The following table collects electron affinity, ionisation energy and band gap for 9 films with (001) faces. These are calculated values, obtained with HSE06 using Quantum ESPRESSO 7.5. These calculations start from structures that had been relaxed with r2SCAN, not with the method used for the values themselves.

| crystal | crystal structure | film | electron affinity (eV) | ionisation energy (eV) | band gap (eV) |
|---|---|---|---|---|---|
| CaCl2(001) | Pnnm | 8.2 Å | 1.69 | 8.06 | 6.375 |
| CaBr2(001) | rutile | 4.4 Å | 2.31 | 8.17 | 5.857 |
| NaHS(001) | P2_1/m | 11.6 Å | 1.63 | 5.94 | 4.305 |
| CsAgCl2(001) | Cmcm | 5.5 Å | 2.17 | 6.44 | 4.266 |
| CdCl2(001) | Pnnm | 7.8 Å | 4.54 | 8.66 | 4.113 |
| ZrTiO4(001) | P2_1 | 10.2 Å | 1.24 | 4.84 | 3.600 |
| TiO2(001) | rutile | 7.4 Å | 3.50 | 6.62 | 3.121 |
| La3SiI5(001) | P-1 | 9.1 Å | 3.24 | 4.28 | 1.046 |
| MgNb2S4(001) | Pnnm | 6.7 Å | 3.88 | 4.43 | 0.554 |

Crystals with a larger band gap tend to have a higher ionisation energy as well. The tendency is not without exceptions. Compare CaCl2(001) with CdCl2(001): the band gap of CaCl2(001), 6.375 eV, is larger than the 4.113 eV of CdCl2(001), and yet the ionisation energy of CaCl2(001), 8.06 eV, is lower than that of CdCl2(001), 8.66 eV. The band gap ranges from 0.554 eV for MgNb2S4(001) to 6.375 eV for CaCl2(001).